Data set: maximum atomic spin moments of crystals that contain cobalt

GPAW was used with RPBE to calculate the maximum atomic spin moments of the 14 crystals that contain cobalt tabulated below. Structures were taken as relaxed with PBEsol prior to the calculations reported here. Unlike the other columns, the mean atomic mass comes straight from the composition and involves no calculation of the crystal.

```
crystal      structure  max. spin moment of an atom (μB)  mean atomic mass (u)
Fe2Co3Pt3         R-3m                               2.9                 109.2
Mn2CoNiSi2       P-3m1                               2.4                  47.3
ZnCo5O8          F-43m                               2.3                  34.9
MnCoSi        P6_3/mmc                               2.1                  47.3
Ti2MnCoO6           R3                               2.0                  30.6
CoPd3Ge2          Amm2                               1.5                  87.2
CoCu3             Pmmm                               1.5                  62.4
CoIr2        CdI2 type                               1.5                 147.8
CoCu3             Pmm2                               1.5                  62.4
Ti3Ta2Co4Cu       P4mm                               1.1                  80.5
FeCoSb2PS           Pm                               0.8                  70.2
Al2CoPt         P4/mmm                               0.8                  77.0
CoSi              Pmmn                               0.4                  43.5
Co3Sn2TeSe         R3m                               0.3                  88.7
```

Across these entries, mean atomic mass does not follow maximum atomic spin moment in any obvious way. The 3 crystals that contain manganese have a mean maximum atomic spin moment of 2.2 μB. For the remaining entries the mean is 1.3 μB. The largest maximum atomic spin moment in the table belongs to Fe2Co3Pt3 (2.9 μB), and the smallest to Co3Sn2TeSe (0.3 μB). The calculations say nothing about whether all of these crystals can be made. Some have only ever been proposed in theory.